# Computed ionisation energy and band gap for films that contain phosphorus

Listed below are the ionisation energy and band gap of 9 films that contain phosphorus, as calculated with PW91 using SIESTA. The crystal structures were relaxed beforehand with PBE.

| crystal | crystal structure | film | ionisation energy (eV) | band gap (eV) |
|---|---|---|---|---|
| BaCuP(11-20) | P6_3/mmc | 6.3 Å | 2.8 | 0.3 |
| SrCd2P2(0001) | P-3m1 | 7.3 Å | 4.2 | 0.8 |
| Ga3AsP2(110) | – | 12 Å, As at the surface | 5.0 | 1.1 |
| AlGa2SbP2(11-20) | P3m1 | 6.1 Å | 5.0 | 0.3 |
| CoP2(010) | P2_1/c | 5.5 Å | 5.2 | 0.4 |
| Al2PN(11-20) | P3m1 | 5.2 Å | 5.3 | 1.4 |
| GaInP2(11-20) | R3m | 4.1 Å | 5.4 | 2.0 |
| AlP(110) | zinc blende | 11.7 Å | 5.6 | 1.3 |
| ZnP2O6(001) | C2/c | 7.1 Å | 6.6 | 2.1 |

The highest ionisation energy in the table is found for ZnP2O6(001), at 6.6 eV, and the lowest for BaCuP(11-20), at 2.8 eV. In general, a larger band gap is accompanied by a higher ionisation energy. This trend is not followed by SrCd2P2(0001) and AlGa2SbP2(11-20). For SrCd2P2(0001), the band gap is 0.8 eV and the ionisation energy is 4.2 eV, while for AlGa2SbP2(11-20) they are 0.3 eV and 5.0 eV. Thus the band gap of SrCd2P2(0001) is larger, but its ionisation energy is lower.